### Crystals of space group P-3m1: calculated band gaps

The band gaps of 17 crystals of space group P-3m1 are tabulated below. I obtained them from calculations with LDA, carried out in the unnamed plane-wave code. The mean atomic mass in the table is not a calculated result. It follows directly from the chemical formula. Measured band gaps are usually larger than those calculated with LDA.

| crystal | mean atomic mass (u) | band gap (eV) |
|---|---|---|
| BaSi2 | 64 | 0.00 |
| Mo2C | 68 | 0.00 |
| CaZn2Sb2 | 83 | 0.00 |
| Al3Cu2 | 42 | 0.00 |
| BiSe | 144 | 0.00 |
| MoSeS | 69 | 0.53 |
| MoTe2 | 117 | 0.73 |
| NiO2 | 30 | 0.77 |
| MoS2 | 53 | 0.85 |
| WS2 | 83 | 1.00 |
| Y2CF2 | 46 | 1.06 |
| Rb2PdC2 | 60 | 1.52 |
| MgAl2C2 | 20 | 1.78 |
| Al2O3 | 20 | 2.50 |
| Mg2ZnO3 | 27 | 3.37 |
| MgO2H2 | 12 | 4.66 |
| K2TiF6 | 27 | 5.05 |

In general, a higher mean atomic mass goes with a smaller band gap in this set, with some exceptions. I find that WS2 and Al3Cu2 break the tendency. WS2 has the higher mean atomic mass (83 u to 42 u), while its band gap, 1.00 eV, is larger than that of Al3Cu2, 0.00 eV. Mean band gap: 3.27 eV for the 3 crystals that contain magnesium, 1.00 eV for the others.